The table below lists the minimum direct gap and ionisation energy of 13 films with (001) faces, all calculated with HSEsol in VASP. The atomic positions and cells were relaxed with PBE first, and the calculations here were run on those structures.

| crystal | crystal structure | film | minimum direct gap (eV) | ionisation energy (eV) |
|---|---|---|---|---|
| Ge5Sn(001) | C2/m | 10.7 Å, H-capped | 1.18 | 5.00 |
| SiGeO4(001) | P2_1/c | 9.4 Å | 4.47 | 8.50 |
| ScN(001) | – | 9 Å, Sc at the surface | 1.01 | 4.12 |
| ZrTiO4(001) | P2/c | 7.7 Å | 3.99 | 7.30 |
| HfO2(001) | rutile | 6.4 Å | 5.69 | 7.64 |
| SiGe(001) | Pnma | 3.4 Å, H-capped | 2.12 | 5.30 |
| ScInN2(001) | – | 9 Å, In at the surface | 1.50 | 4.52 |
| SiO2(001) | P4_12_12 | 7.1 Å | 5.25 | 9.39 |
| SnTe(001) | rock salt | 9.6 Å | 0.61 | 4.51 |
| TiO2(001) | P4_2/mnm | 4.5 Å | 2.98 | 6.46 |
| MgO(001) | rock salt | 8.5 Å | 4.93 | 6.43 |
| Si(001) | diamond | 17.8 Å, H-capped | 1.48 | 5.27 |
| SnO2(001) | rutile | 6.5 Å | 2.22 | 8.27 |

- Of all the crystals listed, SiO2(001) has the highest ionisation energy and ScN(001) the lowest ionisation energy: 9.39 eV and 4.12 eV, respectively.
- There is a general tendency for the ionisation energy to be higher where the minimum direct gap is larger, with some exceptions.
- MgO(001) doesn't fit that tendency. Its minimum direct gap is larger than that of SnO2(001) (4.93 eV against 2.22 eV), yet its ionisation energy is lower (6.43 eV against 8.27 eV).
- The mean ionisation energy is 7.71 eV among the 7 crystals that contain oxygen and 4.79 eV among the remaining ones.